Crystals that contain cadmium: elastic constant C33, density and elastic constant C11

Listed here are 9 crystals that contain cadmium with their elastic constant C33, density and elastic constant C11. I obtained every value from PET-OMat-S calculations run in UPET 0.3.1.

```
crystal     structure  C33 (GPa)  density (g/cm³)  C11 (GPa)
CdNi2Au2Ge      P-6m2        193            12.42        176
CdP2O6          P-31m        193             4.94        402
ZnCd2CuO4        P3m1        152             6.01        127
CdZnS2           P3m1        111             4.35         88
CdMoSnO6         P312        108             5.87        219
Al7Cd          P4/mmm        101             3.59         92
CdSnSbN          P3m1         90             5.94         81
CdSnAs2         I-42d         58             5.34         57
Cd5TeSe2S2      I-4m2         56             5.13         72
```

Where the elastic constant C11 is higher, the elastic constant C33 tends to be higher too. CdMoSnO6 goes against this. Its elastic constant C11 is higher than that of ZnCd2CuO4 (219 GPa against 127 GPa), yet its elastic constant C33 is lower (108 GPa against 152 GPa).

I find the largest value of elastic constant C11 for CdP2O6, 402 GPa, and the smallest for CdSnAs2, 57 GPa. Among the 3 entries that contain oxygen, the elastic constant C11 averages 249 GPa. The remaining crystals average 94 GPa.